### Computed density of states near the Fermi level and distance to the site's neighbours for point defects in crystals that contain silicon

Calculated with PBE in Quantum ESPRESSO, the density of states near the Fermi level and distance to the site's neighbours of 14 point defects in crystals that contain silicon are summarized in the following table.

```
crystal    crystal structure                                                               defect  DOS within 0.4 eV of the Fermi level (states/eV per atom)  mean distance to neighbours (Å)
LaSi                    Cmcm                                                             12.5% Zr                                                       0.69                            3.372
Ta3Si                  Pm-3n                                                               25% Bi                                                       0.73                            3.015
TiSiGe                    P2                                                               25% Sc                                                       0.45                            2.951
SiTe2                      –                                                      14.3% In, sheet                                                       0.49                            2.951
WSi2                  I4/mmm  Mo-doped, −2.4% biaxial strain in the (001) plane, cell of 27 atoms                                                       0.15                            2.598
PdPtSi          half-Heusler                                           As-doped, cell of 24 atoms                                                       0.47                            2.546
NiSi2               fluorite                                           Ru-doped, cell of 24 atoms                                                       0.27                            2.401
Si5Ge3Sn2                R3m                                                               20% Mn                                                       0.35                            2.366
Si7Ge3C4                 R3m                                                                25% P                                                       0.27                            2.284
NbSiC2                  P3m1                                                              16.7% N                                                       0.40                            2.045
WSiC2                    R3m                                           Cr-doped, cell of 28 atoms                                                       0.41                            2.011
Si4GeC3                P-43m                                                              16.7% N                                                       0.08                            1.993
MoSi7C8                  R3m                                                              12.5% N                                                       0.19                            1.909
Si3C                    C2/m                                                              12.5% B                                                       0.10                            1.689
```

The density of states near the Fermi level ranges from 0.08 states/eV per atom for Si4GeC3 with 16.7% N to 0.73 states/eV per atom for Ta3Si with 25% Bi. Crystals with a higher density of states near the Fermi level tend to have a larger distance to the site's neighbours as well. Exceptions do occur. Cr-doped WSiC2 has a higher density of states near the Fermi level than Mo-doped WSi2 (0.41 states/eV per atom against 0.15 states/eV per atom), yet its distance to the site's neighbours is smaller (2.011 Å against 2.598 Å).